What follows is a table of 10 films with (100) faces. For each, the band gap and electron affinity come from calculations with optB88-vdW, carried out in CP2K 2026.2. The atomic positions and cell shapes come from an earlier relaxation with PBE, a different method from the one used for the values themselves.

| crystal | crystal structure | film | band gap (eV) | electron affinity (eV) |
|---|---|---|---|---|
| ZrHfO4(100) | I-4m2 | 4.0 Å | 4.2 | 3.2 |
| Cd2SnF6(100) | I4/mmm | 4.0 Å | 1.9 | 4.5 |
| Cd4PbSe5(100) | Imm2 | 8.9 Å | 1.2 | 4.1 |
| SrZnPF(100) | – | 8 Å, Zn at the surface | 1.2 | 2.9 |
| ZnAg2SiSe4(100) | I-4 | 12.0 Å | 1.1 | 4.6 |
| ZnGeN2(100) | Pna2_1 | 13.8 Å | 1.0 | 4.8 |
| Sr2MgZnP2F2(100) | – | 8 Å, Mg at the surface | 0.7 | 3.0 |
| Sr2ZnCdP2F2(100) | – | 8 Å, Cd at the surface | 0.4 | 3.3 |
| Pt3Ge2(100) | Cmcm | 3.5 Å | 0.2 | 5.0 |
| Na6PbO5(100) | I4mm | 7.8 Å | 0.1 | 3.8 |

The largest band gap belongs to ZrHfO4(100) (4.2 eV), while Na6PbO5(100) has the smallest (0.1 eV). The band gap does not appear to follow the electron affinity in any clear way for this set of crystals.